For 17 point defects in crystals that contain sodium, the table gives the maximum gap near the Fermi level and maximum atomic spin moment as calculated with PBE. The calculations were run in VASP 6.6.1.

<table>
<tr><th>crystal</th><th>crystal structure</th><th>defect</th><th>max. gap near the Fermi level (eV)</th><th>max. spin moment of an atom (μB)</th></tr>
<tr><td>Na2PtO2</td><td>Immm</td><td>Na vacancy, −1.2% biaxial strain in the (001) plane, cell of 34 atoms</td><td>1.43</td><td>0.091</td></tr>
<tr><td>Cs2Na2PBr</td><td>P4mm</td><td>12.5% Pb</td><td>0.26</td><td>0.160</td></tr>
<tr><td>NaH</td><td>I4/mmm</td><td>Ba-doped, +1% biaxial strain in the (001) plane, cell of 32 atoms</td><td>2.70</td><td>0.191</td></tr>
<tr><td>Na4AgCl5</td><td>Immm</td><td>S-doped, cell of 30 atoms</td><td>2.30</td><td>0.200</td></tr>
<tr><td>Na2Te</td><td>Pnma</td><td>As-doped, cell of 24 atoms</td><td>1.13</td><td>0.289</td></tr>
<tr><td>KNaLi2Se2</td><td>P4mm</td><td>12.5% P, +1% biaxial strain in the (001) plane</td><td>1.54</td><td>0.290</td></tr>
<tr><td>NaCNO</td><td>R3m</td><td>N vacancy, cell of 31 atoms</td><td>4.19</td><td>0.305</td></tr>
<tr><td>Na3BN2</td><td>P2_1/c</td><td>Hg-doped, cell of 24 atoms</td><td>0.96</td><td>0.323</td></tr>
<tr><td>KNaBr2F8</td><td>I422</td><td>Br interstitial, cell of 25 atoms</td><td>1.79</td><td>0.338</td></tr>
<tr><td>Na2HCl</td><td>C2/m</td><td>Se-doped, +0.5% biaxial strain in the (10-10) plane, cell of 36 atoms</td><td>3.27</td><td>0.472</td></tr>
<tr><td>NaCl</td><td>rock salt</td><td>Se-doped, cell of 32 atoms</td><td>3.63</td><td>0.477</td></tr>
<tr><td>NaBiF4</td><td>R-3m</td><td>Se-doped, cell of 24 atoms</td><td>3.13</td><td>0.513</td></tr>
<tr><td>Na3CuO2</td><td>R-3c</td><td>Pt-doped, cell of 24 atoms</td><td>1.23</td><td>0.535</td></tr>
<tr><td>Na2TaNbO6</td><td>R3</td><td>Ta interstitial, cell of 41 atoms</td><td>2.52</td><td>0.573</td></tr>
<tr><td>Na3CoO3</td><td>I-43m</td><td>Zn-doped, cell of 28 atoms</td><td>0.51</td><td>2.428</td></tr>
<tr><td>NaMnO2</td><td>C2/m</td><td>Pt-doped, cell of 32 atoms</td><td>1.03</td><td>3.486</td></tr>
<tr><td>Na3GdBr6</td><td>R3</td><td>Na vacancy (site 3 of 3), cell of 29 atoms</td><td>2.10</td><td>6.764</td></tr>
</table>

The Na vacancy in Na3GdBr6 has the largest maximum atomic spin moment in the table, 6.764 μB, and the Na vacancy in Na2PtO2 the smallest, 0.091 μB. Knowing the maximum atomic spin moment of one of these crystals doesn't tell you much about its maximum gap near the Fermi level. Taking the 3 crystals that contain bromine on their own, their maximum atomic spin moment averages 2.421 μB, against 0.727 μB for the rest.